Crystals of space group Cm: volume per atom and band gap

Below are the volume per atom and band gap of 15 crystals of space group Cm. They were calculated with r2SCAN. The program was the unnamed code.

```
crystal,volume per atom (Å³),band gap (eV)
Ge2Sn2C,21.9,0.000
HfTiV2Si8,14.1,0.000
WSiGe,14.2,0.000
Ga6Sb5As,27.8,0.000
InB3P2N2,13.1,0.000
Ga6Sb5P,27.3,0.000
Nb3Co6AgW3,13.5,0.000
In4Ni5Cu2Ag2Pd3,14.6,0.000
NbMoSi3C5,11.6,0.000
Si8Ge3Sn,21.8,0.350
AlGa4InAs6,23.7,0.996
Sc3Al2InN6,10.6,1.593
Mg2ZnCdO4,12.9,1.684
ScAlIn2N4,13.9,1.684
Y2ZrSiO7,14.6,5.216
```

No clear link between the volume per atom and the band gap appears in this table. The 3 crystals that contain gallium have a mean volume per atom of 26.3 Å³. The remaining crystals have a mean of 14.7 Å³. The volume per atom ranges from 10.6 Å³ for Sc3Al2InN6 to 27.8 Å³ for Ga6Sb5As.